The band gaps of 11 crystals that contain oxygen were calculated with LDA in GPAW 26.7.0 and are listed below. Before these calculations, the structures had been relaxed with r2SCAN. Mean atomic mass: taken from the formula, not from the calculations. With LDA, calculated band gaps tend to fall below measured values.

| crystal | structure | mean atomic mass (u) | band gap (eV) |
|---|---|---|---|
| LiInO2 | P4/mmm | 38 | 0.000 |
| AgAuO2 | R-3m | 84 | 0.000 |
| CdO | rock salt | 64 | 0.000 |
| TiO | C2/m | 32 | 0.000 |
| Cd2SiGeO6 | P2_1/c | 42 | 1.773 |
| TaNbAg2O6 | R3 | 59 | 1.865 |
| NaLaTi2O6 | I-42m | 35 | 2.020 |
| HfPbO3 | P6_3/mmc | 87 | 2.884 |
| BaCaHf2O6 | Pmm2 | 63 | 3.461 |
| YScTa2O8 | P2 | 52 | 4.077 |
| ZrHf3O8 | P-43m | 63 | 4.160 |

The 3 crystals that contain hafnium have a mean band gap of 3.502 eV, the others one of 1.217 eV. The mean atomic mass does not follow the band gap in any clear way.